## Comparing films with (001) faces by surface energy and density of states near the Fermi level

Each row of the table is one of 8 films with (001) faces, with its surface energy and density of states near the Fermi level as obtained from PBEsol calculations in VASP.

| crystal | crystal structure | film | surface energy (J/m²) | DOS within 0.2 eV of the Fermi level (states/eV per atom) |
|---|---|---|---|---|
| FeNi(001) | C2/m | 8.5 Å | 2.75 | 0.910 |
| CoCu(001) | P2/m | 18.2 Å | 2.01 | 0.904 |
| LaNiSi2(001) | Cmcm | 6.1 Å | 1.55 | 0.742 |
| TiCu2(001) | Cmcm | 10.9 Å | 1.85 | 0.714 |
| WGe2(001) | I4/mmm | 16.4 Å | 1.83 | 0.625 |
| CaBi2(001) | Cmcm | 9.0 Å | 0.59 | 0.434 |
| Y2Al3As2(001) | C2/m | 21.0 Å | 0.68 | 0.343 |
| SiP2(001) | Pa-3 | 8.5 Å | 0.73 | 0.088 |

Across most of the table, the crystals with a higher surface energy are also the ones with a higher density of states near the Fermi level. One exception is SiP2(001) compared with CaBi2(001): its surface energy is higher, 0.73 J/m² against 0.59 J/m², but its density of states near the Fermi level of 0.088 states/eV per atom is lower than the 0.434 states/eV per atom of CaBi2(001).